Lattice parameter a and longitudinal speed of sound of crystals of space group P2_1

For 10 crystals of space group P2_1, the lattice parameter a and longitudinal speed of sound were computed at the SevenNet-l3i5 level in SevenNet and are listed here.

```
crystal    a (Å)  longitudinal speed of sound (km/s)
WMoO6       3.94                               4.678
CoNiSiGe    4.56                               5.649
NiRuSi2     4.59                               6.402
Ga2FeCo     4.69                               4.333
NiRuSiGe    4.71                               5.456
Cr2AlAs     4.72                               6.076
Ru2SiGe     4.81                               4.841
ScNbO4      5.12                               7.760
HfSi2SnO8   5.58                               3.416
TiSiN2O     5.64                               7.815
```

No clear trend linked the lattice parameter a to the longitudinal speed of sound in this set of crystals. At the top of the range for longitudinal speed of sound was TiSiN2O with 7.815 km/s. At the bottom was HfSi2SnO8 with 3.416 km/s.